The following table gives calculated values of Fermi velocity and density of states near the Fermi level for 13 elemental crystals. All values were obtained with PBE in FLEUR. The structures used here are those obtained from a previous relaxation with LDA.

| crystal | structure | mean Fermi velocity (×10⁵ m/s) | DOS within 0.2 eV of the Fermi level (states/eV per atom) |
|---|---|---|---|
| Zr | P6/mmm | 3.5 | 0.9 |
| V | hcp | 3.5 | 1.6 |
| Fe | hcp | 3.9 | 1.1 |
| Co | fcc | 3.9 | 1.1 |
| Fe | bcc | 4.4 | 0.9 |
| Ta | P6/mmm | 4.5 | 1.0 |
| Nb | hcp | 4.9 | 1.3 |
| Mo | bcc | 8.2 | 0.6 |
| W | bcc | 8.3 | 0.5 |
| Cu | hcp | 9.6 | 0.3 |
| Cu | fcc | 11.0 | 0.3 |
| In | I4/mmm | 15.6 | 0.4 |
| Sn | I4/mmm | 15.8 | 0.5 |

The Fermi velocity and the density of states near the Fermi level move in opposite directions in most cases, though not in every pair of crystals. Nb departs from this tendency. Its Fermi velocity is higher than that of Zr (4.9 ×10⁵ m/s against 3.5 ×10⁵ m/s), yet its density of states near the Fermi level is higher (1.3 states/eV per atom against 0.9 states/eV per atom). A similar exception is presented by Sn and Cu (hcp). Of the two, Sn has the higher Fermi velocity (15.8 ×10⁵ m/s and 9.6 ×10⁵ m/s, respectively), while its density of states near the Fermi level of 0.5 states/eV per atom is nonetheless higher than the value of 0.3 states/eV per atom obtained for Cu (hcp).